# Crystals of space group I4/mmm compared by density of states near the Fermi level, degree of spin polarisation near the Fermi level and maximum atomic spin moment

For 12 crystals of space group I4/mmm, the density of states near the Fermi level, degree of spin polarisation near the Fermi level and maximum atomic spin moment given here were calculated with r2SCAN, using VASP 6.6.1.

| crystal | DOS within 0.2 eV of the Fermi level (states/eV per atom) | degree of spin polarisation (%) | max. spin moment of an atom (μB) |
|---|---|---|---|
| In2NiO4 | 0.1 | 27.29 | 1.45 |
| Ba2CoCu2Se2O2 | 0.3 | 67.65 | 2.47 |
| CoCu8 | 0.3 | 9.82 | 1.84 |
| TiAu2 | 0.5 | 44.92 | 0.44 |
| MnNi3 | 0.6 | 59.92 | 3.62 |
| Co4Pt5 | 0.7 | 53.00 | 2.14 |
| In2CoF4 | 0.7 | 100.00 | 2.74 |
| Co3Pd2Pt2 | 0.9 | 59.77 | 2.06 |
| CoNi3 | 1.0 | 71.66 | 1.95 |
| ThMn2 | 1.1 | 65.03 | 3.42 |
| Sm2TeO2 | 1.3 | 88.03 | 4.97 |
| Eu2HgTe2Se | 1.5 | 89.28 | 6.42 |

A tendency can be seen for the degree of spin polarisation near the Fermi level to be higher in those crystals whose maximum atomic spin moment is larger. One departure from this pattern concerns MnNi3 and CoNi3. The maximum atomic spin moment of MnNi3 is larger (3.62 μB against 1.95 μB), while its degree of spin polarisation near the Fermi level is lower (59.92 % against 71.66 %). Among the crystals listed, In2CoF4 has the highest degree of spin polarisation near the Fermi level, at 100.00 %, and CoCu8 the lowest, at 9.82 %.